Table of maximum atomic spin moment and degree of spin polarisation near the Fermi level for crystals that contain vanadium

This table gives the maximum atomic spin moment and degree of spin polarisation near the Fermi level of 10 crystals that contain vanadium, as obtained from LDA calculations carried out in CP2K. Before these calculations, the structures were relaxed with a different method, PBE+D3(BJ).

```
crystal    structure  max. spin moment of an atom (μB)  degree of spin polarisation (%)
LaVTe2Se2      P-6m2                             2.268                             75.4
VInTe3          P3m1                             2.485                             94.1
ScVTe4         P-6m2                             1.178                              1.2
VAlTe4         P-6m2                             1.111                             30.3
V2AsPS6           Cm                             2.114                             98.7
VSn2Se3S3       P3m1                             1.438                             68.6
VGaSe2O2       P-6m2                             0.431                             31.5
LaVSe4          P2/m                             1.709                             62.6
VTeSe           P3m1                             0.697                              0.4
VClO            Pmmn                             2.101                            100.0
```

In most cases, a larger maximum atomic spin moment goes together with a higher degree of spin polarisation near the Fermi level. The trend does not hold for LaVTe2Se2 and VClO. Although LaVTe2Se2 has the larger maximum atomic spin moment of the two (2.268 μB against 2.101 μB), its degree of spin polarisation near the Fermi level is lower than that of VClO (75.4 % against 100.0 %). The degree of spin polarisation near the Fermi level is highest for VClO (100.0 %) and lowest for VTeSe (0.4 %). Calculations of this kind do not show whether all of these crystals can be made, and some of them exist only on paper.